Computed effective hole mass, minimum direct gap and effective electron mass of crystals that contain sulfur

The following table covers 11 crystals that contain sulfur. It shows their calculated effective hole mass, minimum direct gap and effective electron mass, obtained with PBEsol+D3(BJ) in SIESTA.

| crystal | structure | hole mass (mₑ) | minimum direct gap (eV) | electron mass (mₑ) |
|---|---|---|---|---|
| Al2SeS | Cm | 0.433 | 1.5 | 0.42 |
| Li4SO | P-43m | 1.786 | 3.0 | 0.41 |
| Mg2SeS | R-3m | 0.399 | 2.8 | 0.30 |
| LiCuS | half-Heusler | 0.443 | 1.2 | 0.21 |
| Cu2S | Pn-3m | 0.432 | 1.3 | 0.20 |
| Mg3BeHg3S7 | R3m | 0.361 | 0.7 | 0.14 |
| Zn2CdHgS4 | P3m1 | 0.453 | 0.8 | 0.12 |
| MgCd3Se2S2 | R3m | 0.307 | 1.0 | 0.12 |
| In2SeS | P-3m1 | 0.168 | 0.6 | 0.09 |
| In4Se3S | P3m1 | 0.134 | 0.5 | 0.07 |
| Cd3HgSe2S2 | Pmm2 | 0.164 | 0.5 | 0.05 |

It helps to look at a subset. Among the crystals, 3 contain mercury. Their mean minimum direct gap is 0.7 eV, against 1.5 eV for the remaining ones. Most crystals with a larger effective electron mass also have a larger minimum direct gap. This is a tendency, not a strict rule. Mg3BeHg3S7 and MgCd3Se2S2 go against this tendency. Mg3BeHg3S7 has the larger effective electron mass of the two (0.14 mₑ and 0.12 mₑ), but its minimum direct gap of 0.7 eV is smaller than that of MgCd3Se2S2, which is 1.0 eV.